# Crystals that contain nickel: band gaps

Below are 7 crystals that contain nickel with their band gaps. The values come from PBE+SOC calculations run in Elk. Before these calculations, the structures had been relaxed with PBEsol. The mean atomic mass is given for reference. It is derived from the formula, not computed.

```json
[
  {"crystal": "Ni6Sn2B", "structure": "P-62m", "band gap (eV)": 0.000, "mean atomic mass (u)": 66.7},
  {"crystal": "HfNiSn", "structure": "half-Heusler", "band gap (eV)": 0.357, "mean atomic mass (u)": 118.6},
  {"crystal": "FeNiSe2", "structure": "P-3m1", "band gap (eV)": 0.000, "mean atomic mass (u)": 68.1},
  {"crystal": "HfNiGe", "structure": "half-Heusler", "band gap (eV)": 0.569, "mean atomic mass (u)": 103.3},
  {"crystal": "YNiSb", "structure": "half-Heusler", "band gap (eV)": 0.296, "mean atomic mass (u)": 89.8},
  {"crystal": "HfNiSi", "structure": "half-Heusler", "band gap (eV)": 0.712, "mean atomic mass (u)": 88.4},
  {"crystal": "NiCu", "structure": "WC type", "band gap (eV)": 0.000, "mean atomic mass (u)": 61.1}
]
```

In most pairs of crystals, the one with the higher mean atomic mass also has the larger band gap. HfNiSn and HfNiSi go against this. Although HfNiSn has the higher mean atomic mass of the two (118.6 u and 88.4 u), its band gap of 0.357 eV is smaller than the 0.712 eV of HfNiSi. The band gap drops steadily along HfNiSi 0.712 eV, HfNiGe 0.569 eV, HfNiSn 0.357 eV, where one element moves down its group.